# Table of change in volume per atom and distance to the site's neighbours for point defects in crystals that contain silicon

Calculated values of change in volume per atom and distance to the site's neighbours for 7 point defects in crystals that contain silicon follow. All runs used r2SCAN in VASP.

| crystal | crystal structure | defect | change in volume (%) | mean distance to neighbours (Å) |
|---|---|---|---|---|
| Co2NiSi6 | P-3m1 | Ga-doped, cell of 36 atoms | 0.758 | 2.3815 |
| SiGe5 | P3m1 | 2.5% Ga | -0.066 | 2.4210 |
| Si3N4 | I-43d | 6.25% O | 0.789 | 1.8172 |
| ZrTiPd2Si4 | Pm | 6.25% Ge | 0.761 | 2.7205 |
| ZrReSi | P-62m | Ti-doped, cell of 27 atoms | -1.143 | 2.8237 |
| Si4GeC5 | Imm2 | 25% B | -6.536 | 1.7366 |
| ZrTaSi2 | R-3m | Mo-doped, cell of 28 atoms | -2.204 | 2.4937 |

Knowing the change in volume per atom of a crystal in this table says little about its distance to the site's neighbours.